## Notes on maximum atomic spin moment, change in volume per atom and distance to the site's neighbours in point defects in crystals that contain oxygen

The table lists maximum atomic spin moment, change in volume per atom and distance to the site's neighbours for 11 point defects in crystals that contain oxygen, all calculated with PBEsol in VASP 6.6.1.

| crystal | crystal structure | defect | max. spin moment of an atom (μB) | change in volume (%) | mean distance to neighbours (Å) |
|---|---|---|---|---|---|
| TiZnO3 | R3c | Au-doped, cell of 40 atoms | 0.5 | 1.66 | 2.282 |
| ScBO3 | R-3c | 25% Sn | 0.3 | 3.79 | 2.261 |
| AlGaO3 | R3c | Cd-doped, cell of 40 atoms | 0.1 | 2.12 | 2.205 |
| MgZnO2 | P3m1 | Ag-doped, +3% biaxial strain in the (0001) plane, cell of 36 atoms | 0.4 | -0.20 | 2.198 |
| NaLiTaNbO6 | R3 | Ni-doped, cell of 40 atoms | 1.1 | -1.07 | 2.173 |
| Li3PO4 | Pmn2_1 | 8.33% Mn | 3.7 | 2.55 | 2.104 |
| KLiNb2O6 | C2 | Zr-doped, cell of 30 atoms | 0.4 | 3.45 | 2.076 |
| Al2SiO5 | P-1 | Zn-doped, cell of 32 atoms | 0.2 | 1.86 | 2.031 |
| HfO2 | P4_2/nmc | Rh-doped, cell of 24 atoms | 0.6 | 0.24 | 1.974 |
| FeHO2 | Pnma | 12.5% N | 1.0 | 0.62 | 1.750 |
| SiO2 | P3_221 | 16.7% B | 0.2 | -6.39 | 1.460 |

Between the change in volume per atom and the maximum atomic spin moment there is no clear connection in this set. The largest maximum atomic spin moment in the table is that of Li3PO4 with 8.33% Mn (3.7 μB), the smallest that of Cd-doped AlGaO3 (0.1 μB). Split by whether they contain lithium: 3 crystals do, with a mean maximum atomic spin moment of 1.7 μB, and the rest average 0.4 μB.